The table below gives the lattice parameter a and formation energy of 6 crystals of space group Pmm2 that contain molybdenum, calculated with PBEsol in SIESTA.

```
crystal     a (Å)  formation energy (eV/atom)
HfMoSi2      3.17                       -0.41
TiMoSi2      3.08                       -0.47
TiTaMo2Si4   2.97                       -0.39
ZrMoSi2      3.21                       -0.42
NiAgMo2      2.66                        0.34
AgPtMo2      2.72                        0.10
```

In the table, ZrMoSi2 has the largest lattice parameter a and NiAgMo2 the smallest lattice parameter a, with values of 3.21 Å and 2.66 Å respectively. The lattice parameter a and the formation energy tend to move in opposite directions: crystals with a larger lattice parameter a mostly show a lower formation energy. An exception can be seen in HfMoSi2, whose lattice parameter a (3.17 Å) is larger than that of TiMoSi2 (3.08 Å), while its formation energy (-0.41 eV/atom) is higher than that of TiMoSi2 (-0.47 eV/atom). The lattice parameter a shows no steady trend down the group in the series TiMoSi2 3.08 Å, ZrMoSi2 3.21 Å, HfMoSi2 3.17 Å.